For this report I calculated the density of states near the Fermi level, formation energy, Debye temperature and Young's modulus of 13 crystals that contain tungsten, using PBEsol in the unnamed code, and the results are gathered in the table below. It should be remembered that these calculations cannot tell us whether every one of these crystals can be made. Some are known only on paper.

```
crystal           DOS within 0.2 eV of the Fermi level (states/eV per atom)  formation energy (eV/atom)  elastic Debye temperature (K)  Young's modulus (GPa)
AlWCN (P3m1)                                                            0.2                       -0.25                            420                  184.9
NbWSi4 (Cmmm)                                                           0.3                       -0.51                            634                  395.4
HfTiWC3 (P3m1)                                                          0.3                       -0.65                            638                  511.6
ScWO4 (Cmmm)                                                            0.3                       -2.69                            523                  232.8
WP (WC type)                                                            0.4                       -0.50                            477                  383.2
HfAl2W3C2 (P3m1)                                                        0.4                       -0.23                            441                  310.2
TaW6 (C2/m)                                                             0.4                       -0.06                            366                  380.0
WMo3N4 (P2/m)                                                           0.4                       -0.55                            731                  620.7
TiAl2W5 (P-4m2)                                                         0.5                       -0.13                            409                  331.8
ZrWSi (P3m1)                                                            0.5                        0.02                            252                  100.9
Ta2IrW (P4/mmm)                                                         0.6                       -0.31                            292                  248.1
TiWN (P4/nmm)                                                           0.8                       -0.40                            444                  280.6
Ti3W5 (R32)                                                             1.1                        0.05                            249                  134.8
```

Of the crystals in the table, Ti3W5 has the highest formation energy (0.05 eV/atom) and ScWO4 has the lowest formation energy (-2.69 eV/atom). Broadly speaking, the formation energy falls as the Debye temperature rises, though there are some exceptions.

HfAl2W3C2 goes against this. Its Debye temperature is higher than that of Ta2IrW (441 K against 292 K), yet its formation energy is higher (-0.23 eV/atom against -0.31 eV/atom). Another case that does not fit is WMo3N4 against ScWO4. Although WMo3N4 has the higher Debye temperature, at 731 K rather than 523 K, its formation energy of -0.55 eV/atom is higher than the -2.69 eV/atom calculated for ScWO4.